For 15 films with (110) faces that contain copper we compute the work function and density of states near the Fermi level with PBE in CP2K. The table gives the values. We first relax all structures with PBEsol and then run the calculations on them.

```
crystal            crystal structure                     film  work function (eV)  DOS within 0.2 eV of the Fermi level (states/eV per atom)
CuRh2(110)                         –   8 Å, Cu at the surface                4.81                                                        1.4
ScZrCu2(110)                  P4/mmm                    4.5 Å                3.52                                                        1.3
Ti2CuAu(110)                    P4mm                    4.5 Å                4.30                                                        1.2
ScHfCu2(110)                  P4/mmm                    6.8 Å                3.79                                                        1.2
AlNiCuRh(110)                   Pmm2                    4.3 Å                4.90                                                        1.0
YCu(110)                   CsCl type                    9.7 Å                3.23                                                        0.8
Al6Ni5Cu4Ru5(110)                  –  10 Å, Cu at the surface                4.90                                                        0.8
NiCu5(110)                    P4/mmm                    3.6 Å                4.83                                                        0.8
TiAlCuIr(110)                      –   8 Å, Ti at the surface                4.20                                                        0.6
NiCuSe2S2(110)                  P2/m                   11.6 Å                4.97                                                        0.6
Al6In4Co5Cu5(110)                  –  10 Å, In at the surface                4.27                                                        0.5
AlGaCuIr(110)                      –   8 Å, Ga at the surface                4.73                                                        0.4
Al2NiCu(110)                  P4/mmm                    8.2 Å                4.75                                                        0.4
CuAu(110)                     P4/mmm                    4.0 Å                5.20                                                        0.3
BaInCuH6(110)                  F-43m                    8.1 Å                3.74                                                        0.2
```

In this table the density of states near the Fermi level and the work function show no clear relation.